# Crystals that contain fluorine and their mean nearest-neighbour distance, formation energy and band gap

This table holds the mean nearest-neighbour distance, formation energy and band gap of 11 crystals that contain fluorine. The numbers come from revPBE calculations run in SIESTA 5.4.2.

| crystal | mean nearest-neighbour distance (Å) | formation energy (eV/atom) | band gap (eV) |
|---|---|---|---|
| NbSF2 (P4/mmm) | 2.14 | -2.170 | 0.00 |
| SrCuOF (P4/nmm) | 2.36 | -2.122 | 0.00 |
| FeSnF4 (Cmmm) | 2.16 | -2.071 | 0.36 |
| BaCuOF (P4/nmm) | 2.44 | -2.079 | 0.43 |
| CuPbOF (P4/nmm) | 2.37 | -1.075 | 0.47 |
| Na2YAuF6 (Fm-3m) | 2.41 | -2.697 | 1.13 |
| HfTiN2F2 (P-4m2) | 2.12 | -2.175 | 2.21 |
| CsAgF2 (R-3m) | 2.71 | -1.923 | 2.23 |
| ZrHfN2F2 (P-4m2) | 2.26 | -2.411 | 3.33 |
| MgZnF4 (Cmmm) | 2.07 | -2.941 | 5.15 |
| CsKF2 (R-3m) | 2.87 | -2.865 | 5.75 |

We find no clear link between mean nearest-neighbour distance and formation energy in this data.